Here 17 crystals that contain zinc are set side by side by their effective electron mass, minimum direct gap, effective hole mass and mean nearest-neighbour distance. Every value was computed with r2SCAN+D3(BJ) using the unnamed code.

```
crystal       structure  electron mass (mₑ)  minimum direct gap (eV)  hole mass (mₑ)  mean nearest-neighbour distance (Å)
ZnP2             Pna2_1               0.480                      2.0            0.41                                2.223
Sc2ZnO4          spinel               0.479                      3.7            1.00                                2.038
ZnSn3O4            Pmm2               0.471                      1.9            0.54                                2.096
ZnGeP2            I-42d               0.354                      1.6            0.21                                2.329
ZnAl2SiO6          I4/m               0.353                      2.7            1.71                                1.775
Zn2SiO4            Pbam               0.309                      3.2            1.18                                1.845
Zn3AlInO6           R3m               0.275                      1.9            1.18                                1.944
ZnSiN2             P3m1               0.267                      1.3            0.76                                1.770
ScZn3InO6           R3m               0.262                      1.9            1.13                                1.983
ZnAg2SiS4        Pmn2_1               0.231                      1.9            1.01                                2.243
Zn3GaInO6           R3m               0.222                      1.6            1.09                                1.966
ZnGa2CdCu2S6         P1               0.169                      0.9            0.49                                2.290
Zn4Te2SeS          P3m1               0.159                      1.0            0.30                                2.460
Zn6Se5S              R3               0.142                      2.1            0.37                                2.391
Zn4CdTe4Se         Imm2               0.112                      1.6            0.26                                2.576
Zn4Hg4SeS7         P3m1               0.099                      0.5            0.33                                2.408
Zn2GeSnAs4          I-4               0.038                      0.6            0.09                                2.458
```

As a rule, crystals with a larger effective electron mass here also have a larger minimum direct gap, though the pattern is not without exceptions. ZnGeP2 and Zn6Se5S go against the tendency: ZnGeP2 has the larger effective electron mass of the two (0.354 mₑ against 0.142 mₑ), while its minimum direct gap is smaller (1.6 eV against 2.1 eV).